The minimum direct gap, mean nearest-neighbour distance and electron affinity shown below were computed for 8 films with (001) faces using r2SCAN in the unnamed code.

```
crystal      crystal structure    film  minimum direct gap (eV)  mean nearest-neighbour distance (Å)  electron affinity (eV)
AgCl(001)            rock salt  16.6 Å                     2.74                                2.750                   4.148
CdSb(001)                 Pbca   8.7 Å                     1.02                                2.805                   3.680
MoPbO4(001)             I4_1/a   6.0 Å                     3.61                                1.886                   3.933
ScN(001)             rock salt  11.2 Å                     0.39                                2.198                   3.286
TaInO4(001)               P2/c  10.3 Å                     3.33                                1.937                   3.687
Ag2CO3(001)             P2_1/m   9.8 Å                     1.60                                1.572                   4.995
RbF(001)             rock salt  23.0 Å                     5.76                                2.796                   0.334
ZnGeO3(001)               Pnma   7.5 Å                     2.02                                1.894                   5.300
```

The electron affinity and the mean nearest-neighbour distance broadly move in opposite directions: where the electron affinity is larger, the mean nearest-neighbour distance is usually smaller. Not every pair follows this pattern. Although AgCl(001) has a larger electron affinity than TaInO4(001), 4.148 eV versus 3.687 eV, its mean nearest-neighbour distance of 2.750 Å is larger than that of TaInO4(001), which is 1.937 Å. The largest mean nearest-neighbour distance in the table belongs to CdSb(001) (2.805 Å), and the smallest to Ag2CO3(001) (1.572 Å).